The table lists the elastic constant C11, maximum zone-centre phonon frequency without LO shift and shear modulus of 17 crystals of space group I-4m2. All values were calculated with PET-MAD-S 1.6 in UPET 0.3.1.

| crystal | C11 (GPa) | max. phonon at Γ, no LO shift (cm⁻¹) | shear modulus (GPa) |
|---|---|---|---|
| Zn3Te2Se | 90.5 | 203.9 | 26.45 |
| LaPdRuSn2 | 87.8 | 210.6 | 11.08 |
| Hg5TeS4 | 75.9 | 248.3 | 13.07 |
| Cd2HgSeS2 | 78.6 | 263.7 | 13.70 |
| MgHg4Te3Se2 | 63.7 | 267.7 | 13.06 |
| TiGaAgRu | 203.7 | 268.4 | 46.34 |
| MgHg4Se5 | 68.8 | 284.7 | 13.18 |
| In2CuSbS2 | 98.0 | 286.4 | 20.67 |
| In2CuAsS2 | 112.8 | 302.7 | 26.15 |
| In2CuPS2 | 118.5 | 336.8 | 26.93 |
| Al2InSb2As | 94.2 | 337.5 | 27.29 |
| AlIn2SbAs2 | 97.7 | 337.8 | 27.58 |
| Si3GeSn2 | 113.5 | 368.5 | 35.22 |
| GaIn2As2N | 139.6 | 422.1 | 37.17 |
| Al3AsP2 | 143.5 | 444.4 | 45.01 |
| YSc2InN4 | 330.4 | 512.8 | 124.55 |
| AlB2PN2 | 430.2 | 946.5 | 160.26 |

Where the elastic constant C11 is higher, the shear modulus is usually higher as well. The trend does not hold for LaPdRuSn2 relative to MgHg4Se5. The elastic constant C11 is higher for LaPdRuSn2 (87.8 GPa) than for MgHg4Se5 (68.8 GPa). The shear modulus of LaPdRuSn2 (11.08 GPa) is nonetheless lower than that of MgHg4Se5 (13.18 GPa). Another exception involves In2CuAsS2 and Al2InSb2As. Here In2CuAsS2 has a higher elastic constant C11, 112.8 GPa versus 94.2 GPa. Its shear modulus of 26.15 GPa is still lower than the 27.29 GPa of Al2InSb2As. A single element is replaced by the next one down its group in the series In2CuPS2 26.93 GPa, In2CuAsS2 26.15 GPa, In2CuSbS2 20.67 GPa. Each replacement lowers the shear modulus. Across the table, the shear modulus is highest for AlB2PN2 and lowest for LaPdRuSn2. The two values are 160.26 GPa and 11.08 GPa. Averaged over the 3 crystals that contain nitrogen, the shear modulus is 107.33 GPa. For the rest of the table the mean is 24.70 GPa.